Numerical results for point defects in crystals that contain aluminium: outward shift of the neighbours, gap between filled and empty levels and maximum shift of a host atom

The table lists the calculated outward shift of the neighbours, gap between filled and empty levels and maximum shift of a host atom of 6 point defects in crystals that contain aluminium. All values were obtained with PBEsol in VASP 6.6.1.

| crystal | crystal structure | defect | mean outward shift of neighbours (Å) | gap between filled and empty levels (eV) | max. shift of a host atom (Å) |
|---|---|---|---|---|---|
| Sc2AlGaO6 | R3 | Al-on-Sc antisite (site 2 of 2), cell of 40 atoms | -0.12 | 4.302 | 0.151 |
| Al4AsP3 | P-43m | As-on-P antisite, cell of 32 atoms | 0.06 | 1.133 | 0.063 |
| AlInSbP | P3m1 | Al-on-In antisite, cell of 36 atoms | -0.13 | 0.023 | 0.142 |
| AlGa5P6 | P3m1 | Ga vacancy (site 4 of 5), cell of 35 atoms | -0.23 | 0.000 | 0.271 |
| Al2Ga2SbAs2P | Fmm2 | Ga vacancy, cell of 31 atoms | -0.27 | 0.000 | 0.626 |
| Sc2AlIn2N5 | R3m | Al vacancy, cell of 39 atoms | 0.15 | 0.000 | 0.178 |

In most cases, a larger gap between filled and empty levels goes with a smaller maximum shift of a host atom. The Al-on-Sc antisite in Sc2AlGaO6 and the As-on-P antisite in Al4AsP3 depart from this tendency. The gap between filled and empty levels of the Al-on-Sc antisite in Sc2AlGaO6 is larger (4.302 eV against 1.133 eV), but its maximum shift of a host atom is larger (0.151 Å against 0.063 Å).